Point defects in crystals that contain iridium: distance to the site's neighbours and change in volume per atom

We report distance to the site's neighbours and change in volume per atom of 16 point defects in crystals that contain iridium, all computed with PET-OMat-S using UPET.

```
crystal        crystal structure                                            defect  mean distance to neighbours (Å)  change in volume (%)
Ba2IrO4                   I4/mmm                        Al-doped, cell of 35 atoms                           1.9911                  −0.9
IrO2                    P4_2/mnm                        Ta-doped, cell of 24 atoms                           1.9997                   1.5
CoPdIr2Si8                  Cmmm                        Cu-doped, cell of 24 atoms                           2.4453                  −0.9
BaIr2P2                   I4/mmm                                            25% As                           2.5137                   2.1
Co2NiIr                     P3m1                                          12.5% Fe                           2.5477                   0.2
PtIrSi2                   P2_1/m                                            25% Ga                           2.5627                   2.1
Co2Ir                      P-3m1  25% Ni, −0.8% biaxial strain in the (0001) plane                           2.5730                  −1.3
ThIrSi3                     I4mm   6.67% Ga, −2% biaxial strain in the (001) plane                           2.5740                   0.5
Co3Ir2                     P-6m2                                          8.33% Ni                           2.6014                  −1.2
IrSb3                       Im-3                        Si-doped, cell of 32 atoms                           2.6464                  −1.4
PdIrGe                    P4/nmm                        Pb-doped, cell of 24 atoms                           2.7146                   2.4
AlIr                   CsCl type                                          3.12% Pb                           2.7190                   1.5
Al2CoIr                   P4/mmm                                          12.5% Ga                           2.7233                   0.4
ZrHf4Ti2IrSi8                 Pm                                          12.5% Na                           2.7528                   0.6
Ir                           fcc                        Zr-doped, cell of 27 atoms                           2.7538                   1.4
PdIr2                     I4/mmm   20% In, −0.8% biaxial strain in the (001) plane                           2.8067                   2.1
```

The distance to the site's neighbours appears unrelated to the change in volume per atom within this set. Among these crystals, PdIr2 with 20% In shows the largest distance to the site's neighbours and Al-doped Ba2IrO4 the smallest, with 2.8067 Å and 1.9911 Å.